**Computed maximum shift of a host atom and defect formation energy of point defects in crystals that contain mercury**

The following 8 point defects in crystals that contain mercury were calculated with SevenNet-0+D3(BJ). The program was SevenNet 0.13.0. The table shows their maximum shift of a host atom and defect formation energy.

| crystal | crystal structure | defect | max. shift of a host atom (Å) | defect formation energy (eV) |
|---|---|---|---|---|
| Hg2SO4 | P2/c | S vacancy, cell of 27 atoms | 1.20 | 7.84 |
| Zn3CdHg3Te7 | R3m | Te vacancy (site 2 of 7), cell of 41 atoms | 1.22 | 1.26 |
| AlInHgTe4 | I-4 | Te-on-In antisite, cell of 35 atoms | 0.16 | 1.18 |
| CdHgTeS | R3m | Hg vacancy, cell of 27 atoms | 0.70 | 1.00 |
| Cd3Hg2Se2S3 | R3m | Se vacancy (next to 4 Cd), cell of 39 atoms | 0.65 | 2.49 |
| MgHgSe2 | P3m1 | Mg interstitial, cell of 37 atoms | 3.10 | −0.81 |
| Mg4Hg2Te3Se3 | P3m1 | Te-on-Se antisite (site 1 of 3), cell of 48 atoms | 0.22 | 0.43 |
| Cd3Hg3TeSe5 | P3m1 | Se vacancy (site 5 of 5), cell of 35 atoms | 1.82 | 1.41 |

The defect formation energy reaches its maximum for the S vacancy in Hg2SO4 and its minimum for the Mg interstitial in MgHgSe2. The two values are 7.84 eV and −0.81 eV. No clear connection between the defect formation energy and the maximum shift of a host atom can be seen here. The mean defect formation energy is 3.78 eV among the 3 crystals that contain sulfur. It is 0.69 eV among all other entries.

Here the defects carry no charge. Their energies are referenced to the pure elements, with which atoms are exchanged.